Here the maximum shift of a host atom and density of states near the Fermi level of 8 point defects in crystals that contain sulfur are shown. Each value was calculated in Quantum ESPRESSO, with rev-vdW-DF2 as the method.

```
crystal    crystal structure                                            defect  max. shift of a host atom (Å)  DOS within 0.4 eV of the Fermi level (states/eV per atom)
NbMoSe2S2              P-6m2                      Mo vacancy, cell of 23 atoms                           0.02                                                        0.7
TaMoS4                 P-6m2               Ta-on-Mo antisite, cell of 24 atoms                           0.03                                                        0.5
Pt5TeSe8S               P3m1        Pt vacancy (site 5 of 5), cell of 44 atoms                           0.12                                                        0.3
ZrTiSe2S2              P-3m1                  O interstitial, cell of 25 atoms                           1.06                                                        0.3
NbW2MoS8                P3m1         S vacancy (site 7 of 8), cell of 35 atoms                           0.08                                                        0.3
TaWMo2S8                P3m1         S vacancy (site 2 of 8), cell of 35 atoms                           0.05                                                        0.2
Ta2PdS6                 C2/m  Pd-on-S antisite (site 2 of 3), cell of 27 atoms                           0.09                                                        0.2
ZrPtSe3S                P3m1  S-on-Se antisite (site 2 of 3), cell of 24 atoms                           0.03                                                        0.1
```

No clear relation between density of states near the Fermi level and maximum shift of a host atom can be seen in this table. For the Mo vacancy in NbMoSe2S2, the density of states near the Fermi level is highest in the table, at 0.7 states/eV per atom. For the S-on-Se antisite in ZrPtSe3S, it is lowest, at 0.1 states/eV per atom. A mean density of states near the Fermi level of 0.4 states/eV per atom is found for the 4 crystals that contain molybdenum, and one of 0.2 states/eV per atom for all the others.